Computed density of states near the Fermi level and maximum shift of a host atom of point defects in crystals that contain tellurium

The data set covers 11 point defects in crystals that contain tellurium. For each crystal it gives density of states near the Fermi level and maximum shift of a host atom, calculated with PBEsol using VASP.

```
crystal	crystal structure	defect	DOS within 0.4 eV of the Fermi level (states/eV per atom)	max. shift of a host atom (Å)
SbTe2	CdI2 type	Te-on-Sb antisite, cell of 27 atoms	0.5	0.0
BiSb3Te6	Cm	Bi-on-Sb antisite (site 3 of 3), cell of 30 atoms	0.2	0.1
PdPtTe2Se2	P3m1	Se vacancy (next to 3 Pt), cell of 23 atoms	0.4	0.2
PtTe2	CdI2 type	Pt interstitial, cell of 28 atoms	0.4	0.2
Mg5TeS4	R-3m	Cu interstitial, cell of 31 atoms	0.1	0.2
PtTeSe	P3m1	Pt-on-Te antisite, cell of 27 atoms	0.3	0.2
PtTe	R-3m	Pt-on-Te antisite, cell of 28 atoms	0.5	0.3
Mg3Cu2As2Te	P4/mmm	Cu vacancy, cell of 31 atoms	0.3	0.3
RuTe2	Pa-3	O interstitial, cell of 25 atoms	0.1	0.6
GaIn2Te2Se	P3m1	Se vacancy, cell of 23 atoms	0.4	1.5
PdPtTe4	P2/m	Pt interstitial, cell of 25 atoms	0.4	2.5
```

No clear trend links maximum shift of a host atom and density of states near the Fermi level in these data. The maximum shift of a host atom ranges from 0.0 Å for the Te-on-Sb antisite in SbTe2 to 2.5 Å for the Pt interstitial in PdPtTe4.